**Crystals that contain nitrogen and their calculated minimum direct gap and effective hole mass**

We take 10 crystals that contain nitrogen and compare their minimum direct gap and effective hole mass, calculated with GLLB-SC using GPAW 26.7.0. We used structures already relaxed with r2SCAN and did not relax them again. The mean atomic mass column comes from the formula alone, not from the calculations.

```
crystal           minimum direct gap (eV)  hole mass (mₑ)  mean atomic mass (u)
Al2InN3 (Cmc2_1)                    3.818            0.64                  35.1
Tl3Se3N (R3m)                       0.669            0.69                 123.4
Y2Al3BN6 (Cm)                       4.223            1.17                  29.5
TiGeN2O (Cc)                        4.542            2.35                  32.9
ZnSiN2 (Pna2_1)                     5.437            1.38                  30.4
Mg2SiGeN4 (Pc)                      5.915            1.98                  25.7
ScAlN2 (Pca2_1)                     3.693            0.81                  25.0
CaGeN2 (R-3m)                       3.036            0.91                  35.2
TaCuN2 (R-3m)                       2.164            0.43                  68.1
Si3Ge3N8 (P31c)                     5.614            1.62                  29.6
```

The largest minimum direct gap belongs to Mg2SiGeN4, at 5.915 eV, and the smallest minimum direct gap to Tl3Se3N, at 0.669 eV. As the minimum direct gap goes up, the effective hole mass mostly goes up with it. Take Al2InN3 and CaGeN2: the minimum direct gap is larger for Al2InN3 (3.818 eV against 3.036 eV), but the effective hole mass is smaller (0.64 mₑ against 0.91 mₑ). Compare Si3Ge3N8 with TiGeN2O as well. The minimum direct gap is larger for Si3Ge3N8, 5.614 eV against 4.542 eV, yet the effective hole mass of Si3Ge3N8 is smaller: 1.62 mₑ against 2.35 mₑ for TiGeN2O. The 3 crystals that contain silicon have a mean minimum direct gap of 5.655 eV. For the others it is 3.164 eV.